The table below lists the volume per atom, elastic constant C12 and shear modulus of 12 crystals of space group P-3m1, as calculated with PET-OMAD-S in UPET 0.3.1.

<table>
<tr><th>crystal</th><th>volume per atom (Å³)</th><th>C12 (GPa)</th><th>shear modulus (GPa)</th></tr>
<tr><td>NbGaC2</td><td>12.722</td><td>184</td><td>63.17</td></tr>
<tr><td>Ta2VC3</td><td>10.226</td><td>174</td><td>172.62</td></tr>
<tr><td>Pd3Si2</td><td>14.764</td><td>135</td><td>25.63</td></tr>
<tr><td>HfMoCN</td><td>11.123</td><td>127</td><td>153.51</td></tr>
<tr><td>V2C</td><td>10.559</td><td>115</td><td>87.10</td></tr>
<tr><td>W2MoO9</td><td>13.733</td><td>114</td><td>120.46</td></tr>
<tr><td>YIn2N3</td><td>13.122</td><td>108</td><td>87.59</td></tr>
<tr><td>Zr2Nb4C3</td><td>14.685</td><td>92</td><td>56.55</td></tr>
<tr><td>CuPtSb2</td><td>19.901</td><td>77</td><td>33.56</td></tr>
<tr><td>GaIn2Se3</td><td>23.275</td><td>38</td><td>19.76</td></tr>
<tr><td>SrAl2Si2</td><td>22.132</td><td>37</td><td>35.17</td></tr>
<tr><td>Y3Mg2Al</td><td>25.025</td><td>28</td><td>25.17</td></tr>
</table>

A higher shear modulus is usually accompanied by a smaller volume per atom in this table. Not every pair follows the trend. W2MoO9, whose shear modulus is higher than that of NbGaC2 (120.46 GPa versus 63.17 GPa), has a volume per atom of 13.733 Å³, which is larger than the 12.722 Å³ found for NbGaC2. SrAl2Si2 and Pd3Si2 also run against the tendency: the shear modulus is higher for SrAl2Si2, at 35.17 GPa compared with 25.63 GPa, while the volume per atom of SrAl2Si2, 22.132 Å³, is larger than that of Pd3Si2, 14.764 Å³. Splitting the table into the 5 crystals that contain carbon and the remainder gives mean shear moduli of 106.59 GPa and 49.62 GPa, respectively. The extremes of the shear modulus in this set are Ta2VC3, at 172.62 GPa, and GaIn2Se3, at 19.76 GPa, the former being the highest and the latter the lowest. With shear moduli of 25.63 GPa and 25.17 GPa, Pd3Si2 and Y3Mg2Al are almost alike in this respect, whereas their volumes per atom, 14.764 Å³ and 25.025 Å³, are clearly apart.